# Maximum gap near the Fermi level and change in volume per atom of point defects in crystals that contain nitrogen

We have now calculated the maximum gap near the Fermi level and change in volume per atom for 9 point defects in crystals that contain nitrogen, using LDA in the unnamed code, and the results are collected in the table.

```
crystal	crystal structure	defect	max. gap near the Fermi level (eV)	change in volume (%)
H4NF	P6_3mc	12.5% O	4.45	-0.659
Zr2SN2	P6_3/mmc	F-doped, cell of 40 atoms	0.65	-0.423
Sc3InN4	Cmmm	O-doped, cell of 32 atoms	0.77	-0.264
Sc2InN3	P-3m1	Hg-doped, +3% biaxial strain in the (0001) plane, cell of 24 atoms	0.98	0.114
Si3Ge3N8	Imm2	Al-doped, cell of 28 atoms	2.14	0.224
Sc3In2N5	R-3m	Cd-doped, cell of 30 atoms	1.20	0.309
Hf3Ti3N4O6	Amm2	F-doped, cell of 48 atoms	2.00	0.391
Ga2InN3	P3m1	Pb-doped, cell of 36 atoms	0.35	1.028
AlGa2N3	P3m1	Sn-doped, cell of 48 atoms	2.24	1.996
```

Across these crystals, the maximum gap near the Fermi level does not follow the change in volume per atom in any obvious direction.